Surface energy and ionisation energy of films with (11-20) faces that contain nitrogen

The following table reports the surface energy and ionisation energy of 6 films with (11-20) faces that contain nitrogen. All values were computed at the PBE level with VASP.

```
crystal            crystal structure    film  surface energy (J/m²)  ionisation energy (eV)
AlIn4Sb3N2(11-20)                R3m   8.3 Å                  0.125                   4.487
AlGaAsN(11-20)                  P3m1   5.3 Å                  0.291                   4.991
Ba3SbN(11-20)               P6_3/mmc   7.6 Å                  0.416                   2.441
In4AsP2N(11-20)                  R3m   6.1 Å                  0.490                   4.977
ZnGeN2(11-20)                    R3m   9.7 Å                  1.053                   5.336
BN(11-20)                   wurtzite  10.2 Å                  2.181                   6.696
```

The data suggest that the ionisation energy is generally higher in crystals whose surface energy is higher. Not all crystals follow this pattern. The surface energy is higher for Ba3SbN(11-20) (0.416 J/m²) than for AlIn4Sb3N2(11-20) (0.125 J/m²), whereas the ionisation energy of Ba3SbN(11-20) (2.441 eV) is lower than that of AlIn4Sb3N2(11-20) (4.487 eV). Among the crystals considered, BN(11-20) has the highest ionisation energy (6.696 eV) and Ba3SbN(11-20) the lowest (2.441 eV).